The numbers below are calculated, not measured: density and elastic constant C12 for 9 crystals that contain sodium, obtained with PET-OMat-S+D3(BJ) in UPET.

```
crystal	density (g/cm³)	C12 (GPa)
NaBeBi (P6_3/mmc)	5.7	41.8
Na2SnTeO6 (R-3)	5.5	92.6
NaLaMgMoO6 (F-43m)	5.3	88.3
Cs2NaInCl6 (Fm-3m)	3.5	11.7
Na2SbNO6 (R32)	3.2	18.6
NaLi5Sb2 (P3m1)	3.2	14.1
Cs2NaScCl6 (Fm-3m)	3.1	12.3
NaAgCl2 (R3m)	3.1	29.7
Na3AsS4 (P-42_1c)	2.7	7.0
```

In this set, Na2SnTeO6 has the highest elastic constant C12, 92.6 GPa, and Na3AsS4 the lowest, 7.0 GPa. Elastic constant C12 and density broadly move in the same direction in this set: a higher elastic constant C12 tends to come with a higher density.

For NaAgCl2 and Cs2NaInCl6, the elastic constant C12 is 29.7 GPa and 11.7 GPa, and the density is 3.1 g/cm³ and 3.5 g/cm³. Here the crystal with the higher elastic constant C12 has the lower density, against the tendency. Among the 3 crystals that contain oxygen, the mean elastic constant C12 is 66.5 GPa. The remaining crystals give 19.4 GPa.